Listed below are 19 crystals of space group P6_3mc and their minimum direct gap, mean nearest-neighbour distance and formation energy, each computed in VASP with r2SCAN.

| crystal | minimum direct gap (eV) | mean nearest-neighbour distance (Å) | formation energy (eV/atom) |
|---|---|---|---|
| CdHClO | 3.1 | 1.7307 | −1.2776 |
| Ba3AlPO7 | 3.8 | 1.8513 | −3.0659 |
| LiBeSb | 1.5 | 2.5634 | −0.3357 |
| Na6ZnS4 | 2.8 | 2.5802 | −1.2599 |
| NaMgP | 1.3 | 2.6441 | −0.5991 |
| SnSiO4 | 3.8 | 1.6581 | −2.1760 |
| SrPbO3 | 1.8 | 2.2352 | −1.6790 |
| ZnS | 2.8 | 2.3325 | −0.9823 |
| CuTeCN | 1.6 | 1.5699 | 0.2992 |
| CsTaS3 | 0.7 | 2.5928 | −1.3609 |
| CuSeCN | 2.2 | 1.5105 | 0.2127 |
| AlGa2N3 | 3.0 | 1.9179 | −1.0085 |
| ZnPbSeS | 1.7 | 2.5222 | −0.6672 |
| SiGe3 | 0.5 | 2.4213 | 0.0196 |
| CdPbSe2 | 1.6 | 2.7226 | −0.6291 |
| Ca2SiO4 | 3.9 | 1.7739 | −3.1173 |
| MgS | 4.2 | 2.4465 | −1.6566 |
| SrGeO3 | 4.1 | 2.0377 | −2.3920 |
| TiC | 0.7 | 2.0444 | −0.5058 |

The formation energies range from −3.1173 eV/atom for Ca2SiO4 to 0.2992 eV/atom for CuTeCN. An inverse relation between formation energy and minimum direct gap is observed: a higher formation energy mostly goes with a smaller minimum direct gap. This does not hold for CuSeCN compared with CsTaS3. With a higher formation energy, 0.2127 eV/atom versus −1.3609 eV/atom, CuSeCN nonetheless has a larger minimum direct gap, 2.2 eV versus 0.7 eV.